# Density, maximum atomic spin moment and mean nearest-neighbour distance in crystals of space group P3m1 that contain tellurium

Here are 7 crystals of space group P3m1 that contain tellurium, each with its density, maximum atomic spin moment and mean nearest-neighbour distance. None of these numbers is measured. They come from rev-vdW-DF2 calculations that I ran in VASP.

```
crystal     density (g/cm³)  max. spin moment of an atom (μB)  mean nearest-neighbour distance (Å)
MnGeBi2Te5             7.15                              4.15                                 2.99
TiGe2SbTe5             6.25                              0.82                                 2.89
MnGa2GeTe5             6.31                              3.50                                 2.75
V2WMoTe8               7.69                              0.86                                 2.72
Re3WTe5Se3             9.44                              0.38                                 2.64
V2W2Te5Se3             7.97                              0.81                                 2.62
VMo3Te3Se5             6.97                              0.79                                 2.58
```

Of all the crystals in the table, MnGeBi2Te5 has the largest maximum atomic spin moment, 4.15 μB. The smallest maximum atomic spin moment, 0.38 μB, belongs to Re3WTe5Se3. The mean nearest-neighbour distance and the maximum atomic spin moment largely move in step: the larger the one, the larger the other, as a rule. The rule does not hold for TiGe2SbTe5 compared with MnGa2GeTe5. Its mean nearest-neighbour distance is larger (2.89 Å versus 2.75 Å), but its maximum atomic spin moment is smaller (0.82 μB versus 3.50 μB). The 3 crystals that contain germanium average 2.82 μB in maximum atomic spin moment. The remaining ones average 0.71 μB.